# Films that contain nitrogen: calculated density of states near the Fermi level, surface energy and net spin moment per atom

Calculated values only: density of states near the Fermi level, surface energy and net spin moment per atom of 6 films that contain nitrogen, obtained with CP2K at the PBEsol level.

```json
[
  {"crystal": "TaVN(100)", "crystal structure": "P4/nmm", "film": "6.1 Å", "DOS within 0.2 eV of the Fermi level (states/eV per atom)": 0.78, "surface energy (J/m²)": 3.36, "net moment per atom (μB)": 0.13},
  {"crystal": "TiN(11-20)", "crystal structure": "WC type", "film": "8.6 Å", "DOS within 0.2 eV of the Fermi level (states/eV per atom)": 0.66, "surface energy (J/m²)": 2.63, "net moment per atom (μB)": 0.00},
  {"crystal": "Ti3CrCN3(010)", "crystal structure": "Cm", "film": "4.5 Å", "DOS within 0.2 eV of the Fermi level (states/eV per atom)": 0.53, "surface energy (J/m²)": 3.14, "net moment per atom (μB)": 0.06},
  {"crystal": "NbVN2(100)", "crystal structure": "Imm2", "film": "5.7 Å", "DOS within 0.2 eV of the Fermi level (states/eV per atom)": 0.47, "surface energy (J/m²)": 3.20, "net moment per atom (μB)": 0.23},
  {"crystal": "TiCrN2(110)", "crystal structure": "P4/mmm", "film": "8.3 Å", "DOS within 0.2 eV of the Fermi level (states/eV per atom)": 0.38, "surface energy (J/m²)": 1.46, "net moment per atom (μB)": 0.67},
  {"crystal": "Ti2CrN3(010)", "crystal structure": "Immm", "film": "8.3 Å", "DOS within 0.2 eV of the Fermi level (states/eV per atom)": 0.34, "surface energy (J/m²)": 1.31, "net moment per atom (μB)": 0.39}
]
```

Between TiN(11-20) (0.00 μB) and TiCrN2(110) (0.67 μB) lies the whole spread of net spin moment per atom in this table. Broadly, where the density of states near the Fermi level is higher, the net spin moment per atom is smaller. TaVN(100) and TiN(11-20) go against this: TaVN(100) has the higher density of states near the Fermi level (0.78 states/eV per atom against 0.66 states/eV per atom), yet its net spin moment per atom is larger, 0.13 μB against 0.00 μB. Mean net spin moment per atom: 0.37 μB for the 3 crystals that contain chromium, 0.12 μB for all others.